Here we look at 12 crystals of three elements. Their Young's modulus, Poisson's ratio, minimum optical phonon frequency and elastic constant C33 were calculated in the unnamed code with r2SCAN, and the table below shows the results.

```json
[
  {"crystal": "Cd2TeSe (R3m)", "Young's modulus (GPa)": 39, "Poisson's ratio": 0.3539, "min. optical phonon at Γ (cm⁻¹)": 31, "C33 (GPa)": 73.4},
  {"crystal": "Al3BiO6 (R3)", "Young's modulus (GPa)": 258, "Poisson's ratio": 0.2807, "min. optical phonon at Γ (cm⁻¹)": 132, "C33 (GPa)": 336.4},
  {"crystal": "ScAlO3 (R32)", "Young's modulus (GPa)": 287, "Poisson's ratio": 0.2810, "min. optical phonon at Γ (cm⁻¹)": 212, "C33 (GPa)": 339.3},
  {"crystal": "AlCu2Pt (P-3m1)", "Young's modulus (GPa)": 181, "Poisson's ratio": 0.3230, "min. optical phonon at Γ (cm⁻¹)": 72, "C33 (GPa)": 304.2},
  {"crystal": "WMoC (R3m)", "Young's modulus (GPa)": 360, "Poisson's ratio": 0.3102, "min. optical phonon at Γ (cm⁻¹)": 136, "C33 (GPa)": 544.8},
  {"crystal": "GaInO3 (P6_3/mmc)", "Young's modulus (GPa)": 218, "Poisson's ratio": 0.3159, "min. optical phonon at Γ (cm⁻¹)": 87, "C33 (GPa)": 297.4},
  {"crystal": "TaCo6W (P-6m2)", "Young's modulus (GPa)": 382, "Poisson's ratio": 0.2821, "min. optical phonon at Γ (cm⁻¹)": 107, "C33 (GPa)": 551.4},
  {"crystal": "AgPdSn2 (P-3m1)", "Young's modulus (GPa)": 62, "Poisson's ratio": 0.3788, "min. optical phonon at Γ (cm⁻¹)": 85, "C33 (GPa)": 135.5},
  {"crystal": "TaBO4 (I4_1/amd)", "Young's modulus (GPa)": 432, "Poisson's ratio": 0.2595, "min. optical phonon at Γ (cm⁻¹)": 162, "C33 (GPa)": 670.2},
  {"crystal": "Al5Co4Pt (P4/mmm)", "Young's modulus (GPa)": 303, "Poisson's ratio": 0.2476, "min. optical phonon at Γ (cm⁻¹)": 63, "C33 (GPa)": 292.4},
  {"crystal": "Al2BiAs (P-4m2)", "Young's modulus (GPa)": 85, "Poisson's ratio": 0.2546, "min. optical phonon at Γ (cm⁻¹)": 70, "C33 (GPa)": 89.4},
  {"crystal": "YCuO2 (R-3m)", "Young's modulus (GPa)": 100, "Poisson's ratio": 0.3693, "min. optical phonon at Γ (cm⁻¹)": 127, "C33 (GPa)": 287.9}
]
```

On the whole, the elastic constant C33 rises along with the Young's modulus: where the Young's modulus is higher, the elastic constant C33 is usually higher too. You can see an exception in Al5Co4Pt and Al3BiO6: Al5Co4Pt has the higher Young's modulus of the two, 303 GPa compared with 258 GPa, and still its elastic constant C33 (292.4 GPa) is lower than that of Al3BiO6 (336.4 GPa). The Young's modulus is highest for TaBO4, at 432 GPa, and lowest for Cd2TeSe, at 39 GPa.